The numbers below are calculated, not measured: minimum direct gaps for 11 crystals that contain antimony, obtained with HSE06+D3(BJ) in VASP 6.6.1. The crystal structures were relaxed beforehand with PBE+D3(BJ), not with the method used for these values. The mean atomic mass column needs no calculation at all, since the formula fixes it.

| crystal | structure | minimum direct gap (eV) | mean atomic mass (u) |
|---|---|---|---|
| SbAsF6 | Pm | 6.4 | 39 |
| Sb4Se3S3 | Pm | 1.5 | 82 |
| BiSbS3 | Cm | 0.8 | 85 |
| Sb2Se3 | Pnma | 1.3 | 96 |
| BiSbBr6 | C2 | 3.0 | 101 |
| Sb4Te3Se3 | Cm | 0.2 | 111 |
| Bi2Sb2Te2Se3S | Pm | 0.9 | 119 |
| BiSbTe2Se | P2_1/m | 0.6 | 133 |
| BiSb3Te6 | Pm | 0.3 | 134 |
| BiSbTe3 | R3m | 0.3 | 143 |
| Bi3SbTe6 | Cm | 0.4 | 151 |

The largest minimum direct gap in the table belongs to SbAsF6 (6.4 eV). The smallest belongs to Sb4Te3Se3 (0.2 eV). On the whole, minimum direct gap and mean atomic mass move in opposite directions here. Where the minimum direct gap is larger, the mean atomic mass is usually lower. Compare Bi3SbTe6 with Sb4Te3Se3. Although Bi3SbTe6 has the larger minimum direct gap, 0.4 eV against 0.2 eV, its mean atomic mass of 151 u is higher than that of Sb4Te3Se3, 111 u. Among the 6 crystals that contain tellurium, the mean minimum direct gap is 0.5 eV. The remaining crystals give 2.6 eV.